# Crystals that contain nitrogen: calculated band gap and density

We report the band gap and density of 20 crystals that contain nitrogen, calculated at the PBEsol level with VASP 6.6.1.

| crystal | structure | band gap (eV) | density (g/cm³) |
|---|---|---|---|
| H7C2SN | Cc | 3.62 | 1.23 |
| Mg3PN | Pm-3m | 1.69 | 2.74 |
| Si2N2O | Cmc2_1 | 4.94 | 2.77 |
| Si3N4 | P31c | 4.54 | 3.16 |
| ScAl3N4 | Cm | 3.63 | 3.33 |
| Si3N4 | P-43m | 2.61 | 3.37 |
| ScAl2N3 | Cmc2_1 | 2.86 | 3.40 |
| HgC2S2N2 | C2/m | 2.27 | 3.76 |
| YAl3N4 | Cmc2_1 | 2.71 | 3.91 |
| Si3N4 | Fd-3m | 3.28 | 4.01 |
| Al2GaN3 | Immm | 2.64 | 5.30 |
| Ga3AlN4 | Pm | 2.38 | 5.44 |
| Ga3AlN4 | P-43m | 2.31 | 5.45 |
| VN2 | I4/mcm | 0.00 | 5.87 |
| YN2 | P6/mmm | 0.00 | 5.92 |
| GaN | P6_3/mmc | 1.43 | 6.21 |
| Zr3N | P6_322 | 0.00 | 6.73 |
| GaN | rock salt | 0.54 | 7.39 |
| BiN | CsCl type | 0.00 | 11.98 |
| TaN | WC type | 0.00 | 15.20 |

The band gap and the density broadly move in opposite directions: where the band gap is larger, the density is mostly lower. Compare Si3N4 (Fd-3m) and Mg3PN: the band gap is larger for Si3N4 (Fd-3m) (3.28 eV against 1.69 eV), while the density of Si3N4 (Fd-3m) is higher (4.01 g/cm³ against 2.74 g/cm³). The mean band gap comes to 3.84 eV across the 4 crystals that contain silicon, and to 1.63 eV across the others.

Calculations with PBEsol typically underestimate band gaps compared with measurement.